## Onset of strong absorption and volume per atom of crystals that contain silicon: calculated values

Calculations with HSE06 in VASP provided the onset of strong absorption and volume per atom of the 14 crystals that contain silicon collected in the following table.

```json
[
  {"crystal": "CuSiBiS", "structure": "R3m", "onset of absorption above 10 per μm (eV)": 2.138, "volume per atom (Å³)": 23.48},
  {"crystal": "FeSi", "structure": "P2_13", "onset of absorption above 10 per μm (eV)": 2.251, "volume per atom (Å³)": 10.52},
  {"crystal": "CuAgHgSiSe4", "structure": "I-4", "onset of absorption above 10 per μm (eV)": 2.296, "volume per atom (Å³)": 24.30},
  {"crystal": "Mg2SiSnAs4", "structure": "I-4", "onset of absorption above 10 per μm (eV)": 2.647, "volume per atom (Å³)": 25.40},
  {"crystal": "CuSiPS", "structure": "R3m", "onset of absorption above 10 per μm (eV)": 2.974, "volume per atom (Å³)": 17.83},
  {"crystal": "MgSiAs2", "structure": "I-42d", "onset of absorption above 10 per μm (eV)": 3.015, "volume per atom (Å³)": 23.32},
  {"crystal": "SiPb6O8", "structure": "F-43m", "onset of absorption above 10 per μm (eV)": 4.096, "volume per atom (Å³)": 20.30},
  {"crystal": "SiGe6O8", "structure": "F-43m", "onset of absorption above 10 per μm (eV)": 4.407, "volume per atom (Å³)": 16.16},
  {"crystal": "SiC", "structure": "P3m1", "onset of absorption above 10 per μm (eV)": 5.714, "volume per atom (Å³)": 10.26},
  {"crystal": "SiC2N4", "structure": "Pn-3m", "onset of absorption above 10 per μm (eV)": 5.767, "volume per atom (Å³)": 20.87},
  {"crystal": "ZnSiN2", "structure": "Pna2_1", "onset of absorption above 10 per μm (eV)": 6.210, "volume per atom (Å³)": 10.31},
  {"crystal": "SiN2", "structure": "Pa-3", "onset of absorption above 10 per μm (eV)": 7.877, "volume per atom (Å³)": 7.19},
  {"crystal": "SiGeO4", "structure": "I-4", "onset of absorption above 10 per μm (eV)": 7.943, "volume per atom (Å³)": 15.81},
  {"crystal": "MgSiO3", "structure": "R-3", "onset of absorption above 10 per μm (eV)": 8.835, "volume per atom (Å³)": 8.73}
]
```

The values of the onset of strong absorption span the interval between 2.138 eV, found for CuSiBiS, and 8.835 eV, found for MgSiO3. Crystals with a larger volume per atom generally have a lower onset of strong absorption, although the relation is not strict. One deviation concerns SiC2N4 and FeSi. The volume per atom is larger for SiC2N4, at 20.87 Å³ against 10.52 Å³, but the onset of strong absorption of SiC2N4, 5.767 eV, is higher than that of FeSi, 2.251 eV. Taken as a group, the 3 crystals that contain copper reach a mean onset of strong absorption of 2.469 eV. The mean for the rest of the table is 5.342 eV.